# Crystals of two elements: densities of states near the Fermi level

For 8 crystals of two elements, the densities of states near the Fermi level below were calculated with HSE03 using the unnamed code. Structures had been relaxed with r2SCAN before these calculations. The mean atomic mass is taken from the formula, not from any calculation.

| crystal | mean atomic mass (u) | DOS within 0.2 eV of the Fermi level (states/eV per atom) |
|---|---|---|
| Zn5Au (P-62m) | 87.3 | 0.14 |
| HfB2 (P6/mmm) | 66.7 | 0.09 |
| AgAu3 (Cmmm) | 174.7 | 0.27 |
| Si5C3 (P3m1) | 22.1 | 0.15 |
| ZnAu3 (Cmmm) | 164.1 | 0.26 |
| CuAu3 (Cmmm) | 163.6 | 0.26 |
| Nb2W (I4/mmm) | 123.2 | 0.89 |
| TaW (Fd-3m) | 182.4 | 0.68 |

Of these crystals, Nb2W has the highest density of states near the Fermi level, at 0.89 states/eV per atom, and HfB2 the lowest density of states near the Fermi level, at 0.09 states/eV per atom. As a rule, the density of states near the Fermi level is higher where the mean atomic mass is higher. Against this, AgAu3 has a higher mean atomic mass than Nb2W (174.7 u against 123.2 u) but a lower density of states near the Fermi level (0.27 states/eV per atom against 0.89 states/eV per atom).